## How crystals of space group Pm that contain sulfur compare in minimum direct gap and lattice parameter b

Here are 12 crystals of space group Pm that contain sulfur, each with its minimum direct gap and lattice parameter b. The numbers come from calculations with optB86b-vdW, run in VASP 6.6.1. Not all of these crystals are known to be makeable. Calculations of this kind cannot settle that, and some exist only on paper.

| crystal | minimum direct gap (eV) | b (Å) |
|---|---|---|
| Pb4TeSeS2 | 0.50 | 4.3325 |
| MgZn3TeSe2S | 0.56 | 4.0852 |
| Zn3PbTeSe2S | 1.23 | 4.0423 |
| ZrTiS6 | 0.62 | 3.5128 |
| Sn2Se3S | 0.67 | 3.8127 |
| ZrPtSe2S2 | 0.60 | 3.6812 |
| TiPtSe2S2 | 0.58 | 3.5500 |
| Sn4TeSeS2 | 0.76 | 4.1563 |
| Ge4TeSeS2 | 0.70 | 3.8827 |
| Zn3GeTeSe2S | 1.24 | 4.0058 |
| LiAuH2S2 | 0.74 | 4.2504 |
| PtSnSe2S2 | 0.77 | 3.7289 |

For this set of crystals, the minimum direct gap does not track the lattice parameter b. The mean lattice parameter b comes to 3.6534 Å for the 3 crystals that contain platinum. It comes to 4.0090 Å for all the others. Moving one element down its group yields the series Ge4TeSeS2 3.8827 Å, Sn4TeSeS2 4.1563 Å, Pb4TeSeS2 4.3325 Å. The lattice parameter b goes up every time.